## Formation energy and density of states near the Fermi level of crystals of space group I4/mcm

For 7 crystals of space group I4/mcm, the formation energy and density of states near the Fermi level were calculated with r2SCAN using VASP, and the results are collected in the table below. Note the mean atomic mass column: it comes straight from the formula rather than from the calculations.

| crystal | mean atomic mass (u) | formation energy (eV/atom) | DOS within 0.2 eV of the Fermi level (states/eV per atom) |
|---|---|---|---|
| PdPb2 | 173.6 | -0.22 | 0.485 |
| InP | 72.9 | 0.23 | 0.526 |
| TaSn2 | 139.5 | 0.04 | 0.536 |
| WSb2 | 142.5 | 0.38 | 0.623 |
| Ta2Rh | 154.9 | -0.32 | 0.707 |
| Hf2Ir | 183.1 | -0.79 | 0.813 |
| Nb2Ni | 81.5 | -0.17 | 1.106 |

At the top of the range for formation energy is WSb2, with 0.38 eV/atom. At the bottom is Hf2Ir, with -0.79 eV/atom. As the mean atomic mass becomes higher, the formation energy mostly becomes lower, with some exceptions. Compare WSb2 with Nb2Ni: WSb2 has the higher mean atomic mass (142.5 u against 81.5 u) but the higher formation energy (0.38 eV/atom against -0.17 eV/atom).